Table of densities of states near the Fermi level: crystals of space group Fm-3m

The densities of states near the Fermi level of 12 crystals of space group Fm-3m were computed with Quantum ESPRESSO 7.5, using LDA, and are shown in the following table. Structural relaxation was done beforehand, with PBEsol. The mean atomic mass column needs no calculation, since it follows from the formula alone.

| crystal | DOS within 0.2 eV of the Fermi level (states/eV per atom) | mean atomic mass (u) |
|---|---|---|
| V2SnPbO6 | 0.359 | 52.4 |
| Sr2CoWO6 | 0.420 | 51.4 |
| Sr2RuSnO6 | 0.457 | 49.1 |
| TaNb3 | 1.468 | 114.9 |
| Ba2PdWO6 | 0.313 | 66.1 |
| La2ScTiO6 | 0.405 | 46.7 |
| La2AlRuO6 | 0.424 | 50.2 |
| HfV2PbO6 | 0.569 | 58.4 |
| Ba2ZrMoO6 | 0.378 | 55.8 |
| La2AlFeO6 | 0.446 | 45.7 |
| BaSrMo2O6 | 0.349 | 51.3 |
| La2ScRuO6 | 0.456 | 52.0 |

The mean atomic mass does not follow the density of states near the Fermi level in any clear way here. No crystal in the table exceeds the density of states near the Fermi level of TaNb3, which is 1.468 states/eV per atom, and none falls below that of Ba2PdWO6, which is 0.313 states/eV per atom.